## Computed shear modulus, band gap and elastic constant C12 of crystals of space group P6_3/mmc

The table lists the shear modulus, band gap and elastic constant C12 of 8 crystals of space group P6_3/mmc. All values were calculated with PBEsol in Quantum ESPRESSO 7.5.

| crystal | shear modulus (GPa) | band gap (eV) | C12 (GPa) |
|---|---|---|---|
| RbAuTe | 14 | 0.000 | 53.03 |
| La | 19 | 0.000 | 17.94 |
| Ag | 36 | 0.000 | 107.85 |
| Nb2SiAs | 85 | 0.000 | 114.87 |
| KTaO2 | 103 | 1.025 | 107.36 |
| LiNbO2 | 109 | 1.667 | 119.76 |
| NaTaO2 | 114 | 1.354 | 113.20 |
| LiTaO2 | 115 | 1.912 | 119.27 |

In most pairs of crystals, the one with the higher elastic constant C12 also had the higher shear modulus. An example that did not follow was RbAuTe against La. The elastic constant C12 was 53.03 GPa for RbAuTe and 17.94 GPa for La, yet the shear modulus of RbAuTe (14 GPa) was lower than that of La (19 GPa).